The Poisson's ratio, Young's modulus and transverse speed of sound in this table belong to 10 crystals that contain tin and result from calculations with PET-OMat-S in UPET 0.3.1.

```
crystal,structure,Poisson's ratio,Young's modulus (GPa),transverse speed of sound (km/s)
Ca2Sn,antifluorite,0.23,50,2.60
Mg2SiSnN4,Pc,0.27,195,4.31
Sn2Pb3Se2S3,C2/m,0.28,62,1.90
HfSn2N4,Pm,0.31,103,2.41
Co3Ni3Sn2,Pmm2,0.35,142,2.36
CdSnSb2,I-42d,0.35,33,1.50
PdPtSn2,P-3m1,0.36,89,1.75
Ni3Pd3Sn2,Pmm2,0.37,115,2.03
SiSn2O4,spinel,0.40,70,2.13
Ni2Cu3AgSn2,R3m,0.43,52,1.41
```

Of all entries, Mg2SiSnN4 shows the highest transverse speed of sound (4.31 km/s) and Ni2Cu3AgSn2 the lowest (1.41 km/s). The Poisson's ratio and the transverse speed of sound mostly move in opposite directions: where the Poisson's ratio is higher, the transverse speed of sound is usually lower. The tendency breaks for SiSn2O4 and CdSnSb2. With 0.40 against 0.35, the Poisson's ratio of SiSn2O4 is higher, yet its transverse speed of sound (2.13 km/s) is higher than that of CdSnSb2 (1.50 km/s).